# The maximum zone-centre phonon frequency without LO shift, bulk modulus, Young's modulus and transverse speed of sound of crystals of three elements

For 8 crystals of three elements, the maximum zone-centre phonon frequency without LO shift, bulk modulus, Young's modulus and transverse speed of sound come from calculations with SevenNet-l3i5 in SevenNet 0.13.0. The table collects them.

```
crystal,structure,"max. phonon at Γ, no LO shift (cm⁻¹)",bulk modulus (GPa),Young's modulus (GPa),transverse speed of sound (km/s)
NaEuZn2,P4/mmm,131.1,20,26.09,1.426
La2In8Co,P4/mmm,154.7,56,48.96,1.552
FeNi2Pt,Pmm2,279.4,182,191.30,2.426
VAlFe2,Heusler,356.9,215,150.52,2.834
ZrSiC2,R3m,735.4,151,137.26,3.449
TiCrN2,P4/mmm,444.9,218,230.76,3.903
TiCrC2,R-3m,640.9,251,320.41,4.729
Cu3Si4O12,Im-3,780.1,224,345.78,5.239
```

The transverse speed of sound is highest for Cu3Si4O12 (5.239 km/s) and lowest for NaEuZn2 (1.426 km/s). As a tendency, the transverse speed of sound is higher in crystals whose maximum zone-centre phonon frequency without LO shift is higher. ZrSiC2 and TiCrN2 break the tendency. With 735.4 cm⁻¹, ZrSiC2 has a higher maximum zone-centre phonon frequency without LO shift than TiCrN2, which has 444.9 cm⁻¹. Yet the transverse speed of sound of ZrSiC2, 3.449 km/s, is lower than that of TiCrN2, 3.903 km/s.